The values in this table were calculated, not taken from elsewhere: maximum atomic spin moment, mean nearest-neighbour distance and formation energy for 9 crystals that contain vanadium, from PBEsol runs in CP2K 2026.2.

```
crystal            max. spin moment of an atom (μB)  mean nearest-neighbour distance (Å)  formation energy (eV/atom)
Ba2HfVO6 (P4/mmm)                             1.082                               2.1595                       -3.13
VSnO4 (Cmmm)                                  1.123                               1.9511                       -1.92
Ba2VSiO6 (P4/mmm)                             1.134                               2.0592                       -2.70
Zr3VRuMoSi3 (Pm)                              1.241                               2.5832                       -0.78
Zr3V2MoSi3 (Amm2)                             1.295                               2.6002                       -0.69
HfVS4 (Pc)                                    1.392                               2.3346                       -1.17
LiVS2 (C2/m)                                  1.655                               2.4306                       -1.21
VPt3 (Cu3Au type)                             1.673                               2.7382                       -0.48
HfVSe4 (Pc)                                   1.776                               2.4693                       -0.81
```

The smallest mean nearest-neighbour distance belonged to VSnO4 (1.9511 Å) and the largest mean nearest-neighbour distance to VPt3 (2.7382 Å). There was a general tendency for a larger mean nearest-neighbour distance to go with a higher formation energy. This did not hold for Ba2HfVO6 compared with VSnO4. With a larger mean nearest-neighbour distance of 2.1595 Å against 1.9511 Å, Ba2HfVO6 still had a lower formation energy, -3.13 eV/atom against -1.92 eV/atom.